Point defects in crystals that contain bismuth and their distance to the site's neighbours and change in volume per atom

The table lists the distance to the site's neighbours and change in volume per atom of 13 point defects in crystals that contain bismuth. All values were calculated with r2SCAN+D3(BJ) in the unnamed plane-wave code.

| crystal | crystal structure | defect | mean distance to neighbours (Å) | change in volume (%) |
|---|---|---|---|---|
| Bi2O3 | P31c | Ge-doped, cell of 40 atoms | 1.80 | -0.48 |
| La2BiO2 | I4/mmm | F-doped, cell of 25 atoms | 2.49 | -1.03 |
| TaBiO4 | P-1 | Se-doped, cell of 24 atoms | 2.54 | 5.36 |
| Bi2S2O | P4/nmm | 25% P | 2.59 | 1.00 |
| BiI | P-1 | S-doped, cell of 32 atoms | 2.61 | -2.28 |
| SrBi2O6 | P-31m | Se-doped, cell of 27 atoms | 2.63 | 4.35 |
| Bi3Se4 | R-3m | S-doped, cell of 28 atoms | 3.02 | -0.72 |
| Bi4Se3 | R-3m | Te-doped, cell of 28 atoms | 3.05 | 1.30 |
| Bi2Sb2Te5S | Cm | Cd-doped, cell of 30 atoms | 3.06 | -1.16 |
| Bi3Te2S | P-3m1 | 6.25% Se | 3.15 | -0.71 |
| BiTeF | P6_3mc | I-doped, cell of 24 atoms | 3.19 | 0.35 |
| Bi2Se3 | R-3m | I-doped, cell of 35 atoms | 3.20 | 2.34 |
| Bi2SeO2 | I4/mmm | Sb-doped, cell of 25 atoms | 3.57 | 2.25 |

The largest change in volume per atom in the table is that of Se-doped TaBiO4. The smallest is that of S-doped BiI. Compare the change in volume per atom with the distance to the site's neighbours. No clear pattern connects the two in this table. Among the crystals that contain oxygen, 6 in all, the mean change in volume per atom is 1.91 %. Among the remaining ones it is -0.13 %.